Calculations with PBE in Quantum ESPRESSO 7.5 provided the lattice parameter c and mean nearest-neighbour distance of the 8 crystals of space group Pm that contain silver listed here. Only the chemical formula is needed for the mean atomic mass, so it is not a result of the calculations.

| crystal | mean atomic mass (u) | c (Å) | mean nearest-neighbour distance (Å) |
|---|---|---|---|
| AlCuAg4 | 87.00 | 6.9271 | 2.75 |
| KAgH2O2 | 30.16 | 6.7081 | 1.48 |
| AlCu4Ag | 64.84 | 6.4565 | 2.56 |
| NiAg5Sn2 | 104.43 | 6.0334 | 2.85 |
| CuAg5Sn2 | 105.04 | 6.0089 | 2.90 |
| NaAgH2O2 | 27.48 | 5.9246 | 1.45 |
| LiAgCO3 | 29.14 | 4.9563 | 1.54 |
| Ag2H2SO | 44.30 | 4.9393 | 1.56 |

Crystals with a higher mean atomic mass mostly have a larger mean nearest-neighbour distance as well. The tendency fails for KAgH2O2 and LiAgCO3. Although KAgH2O2 has the higher mean atomic mass, 30.16 u against 29.14 u, its mean nearest-neighbour distance of 1.48 Å is smaller than the 1.54 Å of LiAgCO3. The mean nearest-neighbour distance ranges from 1.45 Å for NaAgH2O2 to 2.90 Å for CuAg5Sn2.